Calculated ionisation energy, band gap and electron affinity of films that contain vanadium

Listed below are the ionisation energy, band gap and electron affinity of 6 films that contain vanadium. All values were obtained from LDA calculations in CP2K. The structures used in these calculations had previously been relaxed with PBEsol.

| crystal | crystal structure | film | ionisation energy (eV) | band gap (eV) | electron affinity (eV) |
|---|---|---|---|---|---|
| BiVO4(001) | I4_1/a | 11.6 Å | 7.51 | 2.1 | 5.43 |
| VGaC2(11-20) | R3m | 9.8 Å | 4.71 | 0.5 | 4.18 |
| V2O5(010) | Pmmn | 11.5 Å | 6.87 | 1.0 | 5.83 |
| VTl2CS(11-20) | P-6m2 | 3.5 Å | 3.86 | 0.2 | 3.64 |
| VAlC2(10-10) | P6_3mc | 5.7 Å | 5.45 | 0.4 | 5.07 |
| Na3VO4(100) | I-42m | 5.0 Å | 4.65 | 2.6 | 2.04 |

In general, the electron affinity is larger where the ionisation energy is higher. One deviation concerns BiVO4(001) and V2O5(010): with 7.51 eV against 6.87 eV, BiVO4(001) has the higher ionisation energy, yet its electron affinity, 5.43 eV, is smaller than the 5.83 eV of V2O5(010). Although the ionisation energy of VGaC2(11-20) (4.71 eV) is close to that of Na3VO4(100) (4.65 eV), their electron affinity differs markedly: 4.18 eV against 2.04 eV.